Calculated band gap, shear modulus and density of crystals that contain zinc

The table below lists the band gap, shear modulus and density of 8 crystals that contain zinc, calculated with WC in SIESTA 5.4.2.

```
crystal,structure,band gap (eV),shear modulus (GPa),density (g/cm³)
Na2ZnHgH6,Fm-3m,0.000,19.6,4.834
MgZn2CdSe4,P-42m,1.334,19.7,4.777
MgZnS2,P3m1,2.493,21.4,2.981
ZnSe,wurtzite,1.380,23.9,5.213
MgZnO2,P3m1,1.800,36.1,4.234
ZnAlPSe,R3m,2.094,37.3,3.863
MgZnO2,Pmc2_1,2.025,39.1,4.222
Mg3ZnO4,Cmmm,3.325,111.9,4.395
```

At the two ends of the range in shear modulus are Na2ZnHgH6, with 19.6 GPa, and Mg3ZnO4, with 111.9 GPa. In general, the band gap is larger where the shear modulus is higher, with some exceptions. The tendency does not hold for MgZnO2 (P3m1) and MgZnS2: with 36.1 GPa the shear modulus of MgZnO2 (P3m1) is higher than the 21.4 GPa of MgZnS2, while the band gap of MgZnO2 (P3m1), 1.800 eV, is smaller than that of MgZnS2, 2.493 eV. Although the shear modulus is almost identical for Na2ZnHgH6 (19.6 GPa) and MgZn2CdSe4 (19.7 GPa), the band gap is 0.000 eV for the former and 1.334 eV for the latter. Among the crystals in the table, 3 contain oxygen. Their mean shear modulus is 62.4 GPa, while that of the rest is 24.4 GPa.

Whether all of these crystals can actually be prepared is not determined by the calculations, and several of them exist only on paper.